**Films that contain oxygen compared by band gap, work function, net spin moment per atom and mean nearest-neighbour distance**

We calculated the band gap, work function, net spin moment per atom and mean nearest-neighbour distance of 10 films that contain oxygen with PBEsol, using the unnamed code, and collected the results in the table below.

| crystal | crystal structure | film | band gap (eV) | work function (eV) | net moment per atom (μB) | mean nearest-neighbour distance (Å) |
|---|---|---|---|---|---|---|
| Mn2ZnO6(10-11) | P-31m | 11.9 Å | 0.00 | 6.41 | 0.44 | 1.79 |
| V2SeO3(100) | – | 9 Å, Se at the surface | 0.00 | 5.09 | 0.33 | 1.93 |
| Co2As2O7(110) | C2/m | 5.0 Å | 0.00 | 5.56 | 0.55 | 1.76 |
| Nb2VWO8(010) | Cmm2 | 6.8 Å | 0.00 | 5.01 | 0.23 | 1.92 |
| NbVO4(010) | P2_1/c | 9.4 Å | 0.00 | 5.27 | 0.33 | 1.89 |
| NiAsO4(100) | I4_1md | 9.3 Å | 0.00 | 7.06 | 0.13 | 1.82 |
| La2CoCuO6(11-20) | R-3 | 8.2 Å | 0.00 | 5.33 | 0.25 | 1.96 |
| CdCoO2(10-10) | R-3m | 4.4 Å | 0.00 | 4.63 | 0.60 | 1.97 |
| TlNi2SO(101) | – | 7 Å, O at the surface | 0.00 | 4.66 | 0.11 | 2.12 |
| Sr2CrO4(001) | I4/mmm | 12.5 Å | 0.00 | 2.52 | 0.28 | 2.09 |

Looking at the mean nearest-neighbour distance, TlNi2SO(101) comes out on top with 2.12 Å, and Co2As2O7(110) comes last with 1.76 Å. Crystals with a larger mean nearest-neighbour distance tend to have a smaller work function, though not in every case. The trend does not hold for NiAsO4(100) and Co2As2O7(110). The mean nearest-neighbour distance is 1.82 Å for NiAsO4(100) and 1.76 Å for Co2As2O7(110), while the work function is 7.06 eV for NiAsO4(100), which is larger than the 5.56 eV of Co2As2O7(110).